The table lists density, minimum optical phonon frequency, volume per atom and formation energy for 9 crystals of space group Amm2 that contain sulfur, calculated with PET-OMAD-S in UPET.

```
crystal	density (g/cm³)	min. optical phonon at Γ (cm⁻¹)	volume per atom (Å³)	formation energy (eV/atom)
Li2Nb3TeS6	4.416	45.26	19.194	-1.1842
K5PS4Cl2	1.962	44.72	30.013	-1.2998
Zn4TeSe2S	5.245	42.71	22.920	-0.6055
Nb3Cu2TeS6	5.500	40.54	18.259	-0.8613
Mg3ZnTeSe2S	3.668	36.15	25.797	-0.9530
Mg4TeSe2S	3.208	35.55	26.840	-1.1382
Na4Au2CS	5.702	29.68	19.291	-0.1202
CuSbS2	5.615	-79.50	18.440	-0.1036
LiNbS3	2.868	-129.41	22.699	-0.8218
```

Crystals with a higher formation energy tend to have a lower minimum optical phonon frequency. Exceptions exist, among them Zn4TeSe2S and Mg4TeSe2S. The formation energy of Zn4TeSe2S is higher (−0.6055 eV/atom versus −1.1382 eV/atom), while its minimum optical phonon frequency is higher (42.71 cm⁻¹ versus 35.55 cm⁻¹).

The table lists imaginary frequencies as negative numbers. Where one appears, the structure is not stable in this form.